Results for crystals of space group P-3m1: lattice parameter a and c-axis Drude plasma energy

We calculate the lattice parameter a and c-axis Drude plasma energy of 6 crystals of space group P-3m1 with PBE in Quantum ESPRESSO 7.5, and the table below gives the results.

```
crystal,a (Å),c-axis Drude plasma energy (eV)
Al3Co2Rh,4.107,4.11
Al3RhRu2,4.244,5.45
Al3Co,2.828,5.71
Al3Cu,2.805,9.69
Al3Ru,2.905,7.57
Al3NiRu2,4.200,4.45
```

We see lattice parameter a and c-axis Drude plasma energy move in opposite directions in most rows: a crystal with a larger lattice parameter a usually has a lower c-axis Drude plasma energy. Al3RhRu2 and Al3Co2Rh go against this tendency. The lattice parameter a of Al3RhRu2 is larger (4.244 Å against 4.107 Å), yet its c-axis Drude plasma energy is higher (5.45 eV against 4.11 eV). The c-axis Drude plasma energy is highest for Al3Cu, at 9.69 eV, and lowest for Al3Co2Rh, at 4.11 eV.